## Table of crystals of three elements with density and mean nearest-neighbour distance

What follows is a table of 16 crystals of three elements. The density and mean nearest-neighbour distance in it were calculated at the PBE level with VASP 6.6.1.

```
crystal             density (g/cm³)  mean nearest-neighbour distance (Å)
LiMg2Ag (Heusler)             3.643                               2.8922
LiFeSi2 (Cmcm)                3.703                               2.3967
TiAl6Mo (P4/mmm)              4.114                               2.6968
Cr3SiO8 (Pmmm)                4.659                               1.8635
Ba2HN (R-3m)                  4.971                               2.8328
B3SbN4 (P-43m)                5.109                               1.7419
Ga8Sb3As5 (Cm)                5.168                               2.5242
Sb2Te2Se (P2_1/m)             5.820                               2.8916
Ga2InN3 (Cm)                  6.237                               1.9974
ScCoPd (Imma)                 7.443                               2.6241
CoPt3Si8 (R-3m)               7.799                               2.4111
Cu4AgRh (Cm)                  9.601                               2.5816
Lu2YN3 (Immm)                 9.602                               2.3801
HfNi2Sb (P6_3/mmc)           10.895                               2.5910
Ag3Au3Sn2 (R-3m)             12.064                               2.8849
TaReB (Fmmm)                 16.607                               2.3932
```

In this set, TaReB has the highest density, 16.607 g/cm³, and LiMg2Ag the lowest, 3.643 g/cm³. For these crystals, knowing the mean nearest-neighbour distance doesn't tell you much about the density. The mean nearest-neighbour distance hardly separates LiFeSi2 (2.3967 Å) from TaReB (2.3932 Å), but the density does: 3.703 g/cm³ for the first and 16.607 g/cm³ for the second.